### Calculated maximum shift of a host atom and maximum gap near the Fermi level for boron vacancies

Each row is one of 7 boron vacancies. The columns give the maximum shift of a host atom and maximum gap near the Fermi level. These are calculated values (GFN1-xTB, tblite).

| crystal | crystal structure | defect | max. shift of a host atom (Å) | max. gap near the Fermi level (eV) |
|---|---|---|---|---|
| B5SbAs4 | R3m | B vacancy (site 3 of 5), cell of 29 atoms | 0.148 | 0.4 |
| B2PN | Cm | B vacancy (site 2 of 6), cell of 23 atoms | 0.178 | 0.7 |
| AlB5As6 | Pm | B vacancy (site 4 of 5), cell of 23 atoms | 0.206 | 0.3 |
| B3AsP2 | P3m1 | B vacancy (next to 1 As and 3 P), cell of 23 atoms | 0.245 | 1.1 |
| B6P5N | Cm | B vacancy (site 2 of 4), cell of 35 atoms | 0.309 | 1.6 |
| AlB4P5 | Cm | B vacancy (site 3 of 4), cell of 29 atoms | 0.359 | 1.2 |
| B5P4N | Cm | B vacancy (site 3 of 5), cell of 29 atoms | 0.388 | 1.9 |

Compare the maximum shift of a host atom and maximum gap near the Fermi level columns. Mostly, where the maximum shift of a host atom is larger, the maximum gap near the Fermi level is larger too. The trend is not strict. For the B vacancy in AlB5As6 the maximum shift of a host atom is 0.206 Å, for the B vacancy in B5SbAs4 it is 0.148 Å. So the B vacancy in AlB5As6 has the larger maximum shift of a host atom. But the maximum gap near the Fermi level of the B vacancy in AlB5As6 (0.3 eV) is smaller than that of the B vacancy in B5SbAs4 (0.4 eV).

Of the crystals listed, 3 contain arsenic. Their maximum gap near the Fermi level averages 0.6 eV, against 1.4 eV for the others. The B vacancy in AlB5As6 has the smallest maximum gap near the Fermi level of all entries. The B vacancy in B5P4N has the largest maximum gap near the Fermi level.